**Table of longitudinal speed of sound, Young's modulus, Poisson's ratio and formation energy for crystals that contain germanium**

Listed here are 11 crystals that contain germanium with their longitudinal speed of sound, Young's modulus, Poisson's ratio and formation energy. The values come from calculations with PET-OMat-S, run in UPET.

| crystal | longitudinal speed of sound (km/s) | Young's modulus (GPa) | Poisson's ratio | formation energy (eV/atom) |
|---|---|---|---|---|
| Fe2SiGe (P2_1) | 6.54 | 269 | 0.245 | -0.27 |
| NiIrGe2 (P2_1/m) | 4.59 | 167 | 0.310 | -0.32 |
| Mg2Ge (antifluorite) | 5.73 | 89 | 0.207 | -0.27 |
| Ru2SiGe (P2_1) | 5.61 | 204 | 0.309 | -0.42 |
| Pt4SiGe (C2/m) | 4.18 | 150 | 0.366 | -0.55 |
| Si4GePb2C5 (Cm) | 6.24 | 215 | 0.224 | 0.52 |
| Ti2V2Si3Ge (Fmm2) | 6.59 | 157 | 0.315 | -0.38 |
| Si5Ge2Sn (Amm2) | 5.99 | 113 | 0.229 | 0.08 |
| Ti2V2SiGe3 (Fmm2) | 5.90 | 154 | 0.308 | -0.32 |
| Ac2ZnGe (Heusler) | 2.95 | 55 | 0.293 | -0.42 |
| V12Si2GeSn (Fm-3) | 6.02 | 146 | 0.351 | -0.32 |

The formation energy ranges from -0.55 eV/atom for Pt4SiGe to 0.52 eV/atom for Si4GePb2C5. In most cases, a crystal whose formation energy is higher has a lower Poisson's ratio. Compared with Ac2ZnGe, V12Si2GeSn has a higher formation energy, -0.32 eV/atom against -0.42 eV/atom. Even so, its Poisson's ratio of 0.351 is higher than that of Ac2ZnGe, 0.293.